Work function and density of states near the Fermi level of films that contain nickel

For 15 films that contain nickel, the work function and density of states near the Fermi level were calculated with PBE in GPAW and are given in the table. Structures relaxed beforehand with PBEsol were used.

<table>
<tr><th>crystal</th><th>crystal structure</th><th>film</th><th>work function (eV)</th><th>DOS within 0.2 eV of the Fermi level (states/eV per atom)</th></tr>
<tr><td>FeNi(101)</td><td>–</td><td>10 Å, Fe at the surface</td><td>4.965</td><td>0.86</td></tr>
<tr><td>In3Ni2(10-10)</td><td>P-3m1</td><td>3.8 Å</td><td>4.206</td><td>0.89</td></tr>
<tr><td>ZrNiSi2(100)</td><td>Pmn2_1</td><td>5.8 Å</td><td>4.118</td><td>0.65</td></tr>
<tr><td>Co2NiSi6(100)</td><td>Immm</td><td>7.5 Å</td><td>5.010</td><td>0.52</td></tr>
<tr><td>Al2CoNi(001)</td><td>P2_1</td><td>13.7 Å</td><td>4.465</td><td>0.69</td></tr>
<tr><td>Ti2Ni3Pt3Si3Ge(110)</td><td>–</td><td>7 Å, Ti at the surface</td><td>4.342</td><td>0.57</td></tr>
<tr><td>NiGe(100)</td><td>Pnma</td><td>10.6 Å</td><td>4.643</td><td>0.44</td></tr>
<tr><td>CoNiSi2(010)</td><td>Pmc2_1</td><td>11.5 Å</td><td>4.196</td><td>0.50</td></tr>
<tr><td>Ni2Ru3(001)</td><td>–</td><td>9 Å, Ni at the surface</td><td>4.713</td><td>1.28</td></tr>
<tr><td>NiSi(010)</td><td>Pmmn</td><td>11.4 Å</td><td>4.891</td><td>0.35</td></tr>
<tr><td>SrNi2Ge2(100)</td><td>I4/mmm</td><td>4.1 Å</td><td>3.608</td><td>0.65</td></tr>
<tr><td>Ni2SiGe(010)</td><td>Pmc2_1</td><td>16.9 Å</td><td>4.377</td><td>0.42</td></tr>
<tr><td>HfNi2Si2(100)</td><td>I4/mmm</td><td>7.4 Å</td><td>4.671</td><td>0.82</td></tr>
<tr><td>Ni4SiGe3(001)</td><td>–</td><td>12 Å, Si at the surface</td><td>4.319</td><td>0.42</td></tr>
<tr><td>NiPdGe2(100)</td><td>Pmn2_1</td><td>5.3 Å</td><td>4.353</td><td>0.44</td></tr>
</table>

Among the crystals listed, the work function is largest for Co2NiSi6(100) at 5.010 eV and smallest for SrNi2Ge2(100) at 3.608 eV. Sorting by the work function does not bring the density of states near the Fermi level into any recognisable order. For In3Ni2(10-10) and CoNiSi2(010), the work function is almost the same (4.206 eV, 4.196 eV), whereas the density of states near the Fermi level is clearly different (0.89 states/eV per atom, 0.50 states/eV per atom).